# Calculated density and lattice parameter a of crystals with the rock-salt structure

This page collects calculated density and lattice parameter a for 11 crystals with the rock-salt structure. The calculations were carried out in UPET 0.3.1 at the PET-MAD-S 1.6+D3(BJ) level. No calculation is needed for the mean atomic mass, which is given by the formula.

```json
[
  {"crystal": "MgO", "density (g/cm³)": 3.7, "a (Å)": 4.18, "mean atomic mass (u)": 20.2},
  {"crystal": "NaF", "density (g/cm³)": 2.9, "a (Å)": 4.57, "mean atomic mass (u)": 21.0},
  {"crystal": "KF", "density (g/cm³)": 2.6, "a (Å)": 5.29, "mean atomic mass (u)": 29.0},
  {"crystal": "ScN", "density (g/cm³)": 4.4, "a (Å)": 4.46, "mean atomic mass (u)": 29.5},
  {"crystal": "ZnS", "density (g/cm³)": 5.1, "a (Å)": 5.03, "mean atomic mass (u)": 48.7},
  {"crystal": "AgCl", "density (g/cm³)": 5.7, "a (Å)": 5.51, "mean atomic mass (u)": 71.7},
  {"crystal": "MgTe", "density (g/cm³)": 4.9, "a (Å)": 5.90, "mean atomic mass (u)": 76.0},
  {"crystal": "CsF", "density (g/cm³)": 4.7, "a (Å)": 5.98, "mean atomic mass (u)": 76.0},
  {"crystal": "CaTe", "density (g/cm³)": 4.4, "a (Å)": 6.34, "mean atomic mass (u)": 83.8},
  {"crystal": "AgI", "density (g/cm³)": 6.9, "a (Å)": 6.10, "mean atomic mass (u)": 117.4},
  {"crystal": "BaTe", "density (g/cm³)": 5.1, "a (Å)": 7.00, "mean atomic mass (u)": 132.5}
]
```

For BaTe, a lattice parameter a of 7.00 Å is calculated, which is the largest in the table. The smallest lattice parameter a is that of MgO, 4.18 Å. In general, the mean atomic mass is higher where the lattice parameter a is larger. This does not hold for every pair. NaF has a larger lattice parameter a than ScN (4.57 Å against 4.46 Å), but a lower mean atomic mass (21.0 u against 29.5 u).